# Debye temperature, maximum zone-centre phonon frequency without LO shift, volume per atom and elastic constant C11 computed for crystals of three elements

The table lists the Debye temperature, maximum zone-centre phonon frequency without LO shift, volume per atom and elastic constant C11 of 10 crystals of three elements, calculated with SevenNet-l3i5 in SevenNet.

| crystal | structure | elastic Debye temperature (K) | max. phonon at Γ, no LO shift (cm⁻¹) | volume per atom (Å³) | C11 (GPa) |
|---|---|---|---|---|---|
| Sc2AlN3 | P-3m1 | 755.66 | 783.6 | 10.452 | 369.94 |
| TaNbC | P3m1 | 390.38 | 653.8 | 14.190 | 352.45 |
| YAlO3 | R3 | 565.83 | 640.8 | 12.424 | 261.94 |
| Al4CoIr2 | R-3m | 305.64 | 317.4 | 14.682 | 244.12 |
| AlInMo6 | Pm-3 | 366.13 | 314.7 | 16.055 | 396.91 |
| MgZn2Se3 | P3m1 | 230.33 | 305.7 | 24.780 | 74.61 |
| Mn2CoPd | P4/mmm | 378.60 | 302.8 | 13.501 | 229.80 |
| AlCuRh2 | P4/mmm | 402.43 | 274.4 | 13.358 | 318.33 |
| NiRuGe4 | R-3m | 132.48 | 237.0 | 16.198 | 144.03 |
| HfCrSb2 | P-3m1 | 220.57 | 189.9 | 22.257 | 93.29 |

The Debye temperature is highest for Sc2AlN3, at 755.66 K, and lowest for NiRuGe4, at 132.48 K. Crystals with a higher Debye temperature mostly have a smaller volume per atom. MgZn2Se3 and NiRuGe4 go against this tendency. MgZn2Se3 has the higher Debye temperature (230.33 K against 132.48 K), yet its volume per atom is larger: 24.780 Å³ against 16.198 Å³. The 5 crystals that contain aluminium have a mean Debye temperature of 479.14 K, the others a mean of 270.47 K.